## Calculated volume per atom and density of crystals that contain bismuth

Using SevenNet 0.13.0 at the SevenNet-0 level, we obtain the volume per atom and density for 11 crystals that contain bismuth. The table below summarizes them. The formula of each crystal fixes its mean atomic mass, so this column is not a computed result.

| crystal | structure | volume per atom (Å³) | mean atomic mass (u) | density (g/cm³) |
|---|---|---|---|---|
| InBi | rock salt | 31.64 | 161.90 | 8.5 |
| AuBi3 | Cu3Au type | 28.26 | 205.98 | 12.1 |
| TlBiS2 | R-3m | 27.97 | 119.37 | 7.1 |
| KBiS2 | P4/mmm | 26.32 | 78.05 | 4.9 |
| GaInBi2S6 | P-6m2 | 25.19 | 79.49 | 5.2 |
| AgGe2BiP4 | I-4 | 23.88 | 73.25 | 5.1 |
| PdBi | Cmc2_1 | 22.02 | 157.70 | 11.9 |
| FeBiS3 | R3m | 19.12 | 72.20 | 6.3 |
| LiPd2Bi | P4/mmm | 17.79 | 107.19 | 10.0 |
| CrIrBi2O6 | P4mm | 12.98 | 75.82 | 9.7 |
| BiVO4 | C2/c | 12.76 | 53.99 | 7.0 |

InBi shows the largest volume per atom in the table (31.64 Å³), while BiVO4 shows the smallest (12.76 Å³). As a rule, though not without exception, the crystals with the larger volume per atom also show the higher mean atomic mass. KBiS2 and PdBi depart from the trend. With a volume per atom of 26.32 Å³, KBiS2 exceeds PdBi (22.02 Å³), yet the mean atomic mass of KBiS2, 78.05 u, is lower than that of PdBi, 157.70 u. Another exception involves AgGe2BiP4 and LiPd2Bi. Although AgGe2BiP4 has the larger volume per atom of the two, 23.88 Å³ compared with 17.79 Å³, its mean atomic mass (73.25 u) is lower than that of LiPd2Bi (107.19 u).